## Table of computed elastic constant C13 and Grüneisen parameter for crystals that contain silicon

This table gives calculated values of the elastic constant C13 and Grüneisen parameter for 12 crystals that contain silicon. The calculations used PBEsol and were carried out in VASP 6.6.1.

| crystal | C13 (GPa) | Grüneisen parameter at 300 K |
|---|---|---|
| SiS2 (P4_12_12) | 17.04 | 0.7 |
| BaGaSiH (P3m1) | 28.15 | 1.2 |
| CaSi2 (CdI2 type) | 36.63 | 1.2 |
| MgSiSe3 (R-3) | 37.33 | 1.3 |
| Si5Ge (P3m1) | 40.98 | 0.4 |
| ZnSiAs2 (I-42d) | 55.98 | 0.7 |
| NbSi2 (P6_422) | 82.79 | 1.5 |
| ZrSiO (P4/nmm) | 86.42 | 2.0 |
| LuNi2Si2 (I4/mmm) | 122.19 | 1.7 |
| MoSi2 (P6_222) | 130.84 | 1.7 |
| WSi2 (P6_222) | 150.28 | 1.8 |
| LuOs2Si2 (I4/mmm) | 150.88 | 1.6 |

As a rule, though with some deviations, the crystals whose elastic constant C13 is higher are also those whose Grüneisen parameter is larger. LuOs2Si2 and ZrSiO do not follow the tendency. The elastic constant C13 is 150.88 GPa for LuOs2Si2 and 86.42 GPa for ZrSiO, so higher for LuOs2Si2, while the Grüneisen parameter of LuOs2Si2 (1.6) is smaller than that of ZrSiO (2.0). A further exception is found for Si5Ge and BaGaSiH: Si5Ge has the higher elastic constant C13 of the two (40.98 GPa against 28.15 GPa), yet its Grüneisen parameter of 0.4 is smaller than that of BaGaSiH (1.2).